Below are density of states near the Fermi level and change in volume per atom of 14 point defects in crystals that contain platinum. All values were calculated with r2SCAN in VASP.

| crystal | crystal structure | defect | DOS within 0.4 eV of the Fermi level (states/eV per atom) | change in volume (%) |
|---|---|---|---|---|
| Cu2AgPt | Pmm2 | 12.5% Mn | 0.324 | 1.4 |
| Pt3Ru5 | P-6m2 | 8.33% Au | 0.971 | 0.4 |
| Pt2SiGe | Pmma | As-doped, cell of 32 atoms | 0.225 | 0.6 |
| In2Pt | antifluorite | Pd-doped, cell of 24 atoms | 0.397 | -0.1 |
| AuPt3 | Cmmm | Ga-doped, cell of 32 atoms | 0.998 | -0.7 |
| PdPtGe | P-62m | Ga-doped, cell of 27 atoms | 0.259 | -0.1 |
| NiPtIr2Si4 | Pm | Au-doped, cell of 32 atoms | 0.224 | 0.7 |
| PtAs | NiAs type | 12.5% Ge | 0.456 | -0.4 |
| Ni2PtIrSi4 | Pm | 12.5% As | 0.283 | 1.9 |
| CoPtO2 | R-3m | 25% Ag | 0.193 | 1.6 |
| Pt2Ir2Si3Ge | Pm | 16.7% As | 0.183 | 1.5 |
| CdPt3 | Cu3Au type | As-doped, cell of 32 atoms | 0.746 | -0.5 |
| PtSb2 | Pa-3 | 6.25% Pb | 0.233 | 0.8 |
| Pt4SiGe3 | Pm | 6.25% Ag | 0.277 | 0.9 |

The density of states near the Fermi level is highest for Ga-doped AuPt3, at 0.998 states/eV per atom, and lowest for Pt2Ir2Si3Ge with 16.7% As, at 0.183 states/eV per atom. A smaller change in volume per atom is mostly found in crystals whose density of states near the Fermi level is higher. Compare Ni2PtIrSi4 with 12.5% As and Au-doped NiPtIr2Si4: the density of states near the Fermi level is higher for Ni2PtIrSi4 with 12.5% As (0.283 states/eV per atom, against 0.224 states/eV per atom), but the change in volume per atom is larger (1.9 %, against 0.7 %).